In this example, Quantum ESPRESSO and AM05 were used to calculate the effective electron mass and minimum direct gap for 8 crystals that contain hafnium, and the results are collected in the table below.

| crystal | structure | electron mass (mₑ) | minimum direct gap (eV) |
|---|---|---|---|
| Zr3HfSe8 | P-43m | 0.233 | 0.457 |
| Zr3HfS8 | P-43m | 0.377 | 0.884 |
| HfSiC2 | P6_3mc | 0.489 | 1.009 |
| HfGeO4 | P-42_1m | 0.423 | 2.502 |
| KLaHf2O6 | Fm-3m | 3.230 | 2.714 |
| HfSi5N8 | F-43m | 0.485 | 3.363 |
| Zr3HfO8 | P-42m | 0.793 | 4.230 |
| Sc2HfGeO7 | Cm | 1.557 | 4.562 |

One trend stands out: when the minimum direct gap is larger, the effective electron mass is in most cases larger too. Looking closely, Zr3HfO8 and KLaHf2O6 do not fit the pattern. The minimum direct gap is 4.230 eV for Zr3HfO8 and 2.714 eV for KLaHf2O6, while the effective electron mass is 0.793 mₑ for Zr3HfO8 and 3.230 mₑ for KLaHf2O6, so the effective electron mass of Zr3HfO8 is smaller. On average, the minimum direct gap is 3.502 eV for the 4 crystals that contain oxygen and 1.428 eV for the remaining ones.